## Density and volume per atom across a set of crystals of the NiAs type

Using VASP 6.6.1 with PBEsol, the density and volume per atom were calculated for 10 crystals of the NiAs type. The table below shows what came out. The mean atomic mass is given for reference. It follows from the formula and is not something the calculations produce.

\begin{tabular}{lrrr}
\hline
crystal & mean atomic mass (u) & density (g/cm³) & volume per atom (Å³) \\
\hline
BN & 12 & 3.85 & 5.3 \\
NaF & 21 & 2.83 & 12.3 \\
YN & 51 & 6.03 & 14.2 \\
SnO & 67 & 7.19 & 15.6 \\
BBi & 110 & 10.04 & 18.2 \\
CuSn & 91 & 8.25 & 18.4 \\
HfSi & 103 & 8.80 & 19.5 \\
WSb & 153 & 12.01 & 21.1 \\
NaCl & 29 & 2.20 & 22.1 \\
PbSb & 164 & 8.55 & 31.9 \\
\hline
\end{tabular}

The crystal with the largest volume per atom is PbSb (31.9 Å³), and the one with the smallest volume per atom is BN (5.3 Å³). In this table, a higher mean atomic mass mostly comes with a larger volume per atom. We should read this as a tendency, since not every pair of crystals follows it. BBi does not follow this pattern. Its mean atomic mass of 110 u is higher than the 29 u of NaCl, yet its volume per atom, 18.2 Å³, is smaller than that of NaCl (22.1 Å³).